# Table of band gap, density and mean nearest-neighbour distance for crystals that contain potassium

This table gives calculated values of the band gap, density and mean nearest-neighbour distance for 17 crystals that contain potassium, obtained with r2SCAN in VASP.

```
crystal,band gap (eV),density (g/cm³),mean nearest-neighbour distance (Å)
K2AuBi (F-43m),0.0,6.99,3.3433
KAg2Sb (Heusler),0.0,6.62,3.1305
RbKNb2O6 (I4mm),2.0,5.05,2.0963
KSrZrNbO6 (P4_2/mmc),2.8,4.98,2.1750
KScPb2Se6 (Amm2),0.0,4.83,2.7588
KScZr2O6 (P4/mmm),2.0,4.45,2.1859
KHfPBr2 (P-6m2),0.6,4.39,2.7265
CsKInAgBr6 (F-43m),0.7,4.36,2.9439
K2PbP3 (R-3m),0.0,4.35,3.0806
K5Cd2As3 (I4/mmm),0.0,3.56,3.1713
RbK2BiF6 (Fm-3m),4.7,3.54,2.5199
K2SnF6 (Fm-3m),6.5,3.48,2.1965
K2CuPbCl6 (Fm-3m),0.0,3.39,2.6995
KLaMgH6 (P3m1),3.2,3.29,2.0612
KAlGeO4 (P31c),4.5,3.13,1.9130
K5NaTe3 (P-62m),1.6,2.52,3.2791
KS3Br (R3m),1.8,2.20,2.5042
```

There is a general tendency for the mean nearest-neighbour distance to be smaller where the band gap is larger. K5NaTe3 and K2CuPbCl6 run against this tendency. Although the band gap of K5NaTe3 is larger, 1.6 eV as against 0.0 eV, its mean nearest-neighbour distance (3.2791 Å) is larger than that of K2CuPbCl6 (2.6995 Å). The tendency is also broken by RbK2BiF6 and RbKNb2O6. Although the band gap of RbK2BiF6 is larger, at 4.7 eV against 2.0 eV, its mean nearest-neighbour distance of 2.5199 Å is larger than the 2.0963 Å of RbKNb2O6. K2AuBi has the largest mean nearest-neighbour distance in the table (3.3433 Å). The smallest mean nearest-neighbour distance is found for KAlGeO4 (1.9130 Å).

A calculated result does not establish that a crystal can be made, and some of the crystals considered here exist only on paper.